### Crystals that contain magnesium: longitudinal speed of sound, Debye temperature and Poisson's ratio

Listed here are 11 crystals that contain magnesium with their longitudinal speed of sound, Debye temperature and Poisson's ratio. All values were calculated with PET-OMat-S in UPET.

| crystal | structure | longitudinal speed of sound (km/s) | elastic Debye temperature (K) | Poisson's ratio |
|---|---|---|---|---|
| MgCdHgO3 | Cmc2_1 | 4.2 | 236.2 | 0.3948 |
| Mg3Ag2Se4 | P-43m | 3.8 | 187.1 | 0.3859 |
| Mg2Cd4Te3S3 | P3m1 | 3.7 | 191.8 | 0.3455 |
| Mg3ZnTe2SeS | Pm | 4.1 | 227.6 | 0.3301 |
| Mg3Zn3SeS5 | P3m1 | 5.3 | 322.6 | 0.3238 |
| Mg2Zn2Te2SeS | Pm | 4.1 | 234.4 | 0.3170 |
| MgNiTe4 | P2_1/c | 3.6 | 210.4 | 0.3103 |
| Mg3In | Cu3Au type | 4.0 | 250.1 | 0.3099 |
| MgZn5Se2S4 | P3m1 | 4.9 | 311.9 | 0.3030 |
| MgMnF6 | Fm-3m | 6.8 | 515.1 | 0.2784 |
| Mg3FeB8 | Cmmm | 10.2 | 1012.9 | 0.1704 |

Of all entries, MgCdHgO3 has the highest Poisson's ratio (0.3948) and Mg3FeB8 the lowest (0.1704). Crystals with a higher Poisson's ratio mostly have a lower Debye temperature. Compared with MgNiTe4, MgCdHgO3 has the higher Poisson's ratio (0.3948 against 0.3103), but its Debye temperature, 236.2 K, is higher than the 210.4 K of MgNiTe4. An exception of the same kind is Mg3Zn3SeS5 compared with Mg3In. Here Mg3Zn3SeS5 has the higher Poisson's ratio (0.3238 against 0.3099 for Mg3In), and its Debye temperature is nevertheless higher (322.6 K against 250.1 K).